# The elastic constant C11 and minimum optical phonon frequency of crystals that contain oxygen

None of the values in this table are measured. The elastic constant C11 and minimum optical phonon frequency of these 10 crystals that contain oxygen come from SevenNet-0 calculations carried out in SevenNet.

| crystal | C11 (GPa) | min. optical phonon at Γ (cm⁻¹) |
|---|---|---|
| AlInO3 (R-3) | 306.5 | 129.6 |
| GaAgSn2O6 (R3) | 249.2 | 61.5 |
| CoRuBi2O6 (P4/mmm) | 204.9 | -279.8 |
| ScAlBi2O6 (P-6m2) | 181.0 | 51.1 |
| CuBiO3 (R-3c) | 165.5 | 48.0 |
| NaPbO2 (P4/mmm) | 120.3 | -100.7 |
| Zn4SnO5 (R3m) | 110.4 | 17.8 |
| Eu3GaO (Pm-3m) | 104.0 | 47.0 |
| Sr3Ta2O8 (R-3m) | 102.7 | -102.0 |
| NaAgO (P4/mmm) | 64.2 | 134.9 |

Of all the crystals listed, NaAgO has the highest minimum optical phonon frequency (134.9 cm⁻¹) and CoRuBi2O6 the lowest (-279.8 cm⁻¹). For this set of crystals, minimum optical phonon frequency and elastic constant C11 appear to be unrelated. Read the negative entries in this phonon table as imaginary frequencies. Where one appears, the structure as given is not stable.